We calculated the volume per atom, density and band gap of 6 crystals of space group P6_3mc with r2SCAN+rVV10. The calculations were run in the unnamed plane-wave code. The results are in the table.

```
crystal  volume per atom (Å³)  density (g/cm³)  band gap (eV)
HfO2                     12.8             9.07           4.85
NaH                      17.3             1.15           4.14
MgS                      22.5             2.08           4.12
CdF2                     12.9             6.44           3.46
SnO2                     12.8             6.54           2.37
CdS                      25.0             4.79           1.56
```

Of all the crystals, HfO2 has the highest density (9.07 g/cm³). NaH has the lowest density (1.15 g/cm³). There is a trend in the table. Crystals with a higher density tend to have a smaller volume per atom. The trend does not hold for CdS and NaH. CdS has a density of 4.79 g/cm³ and NaH one of 1.15 g/cm³. Still, the volume per atom of CdS is larger: 25.0 Å³ against 17.3 Å³. CdS is denser than NaH even with its larger volume per atom. This comes from the heavier atoms of CdS. Their mean mass is 72.23 u, while for NaH it is 12.00 u.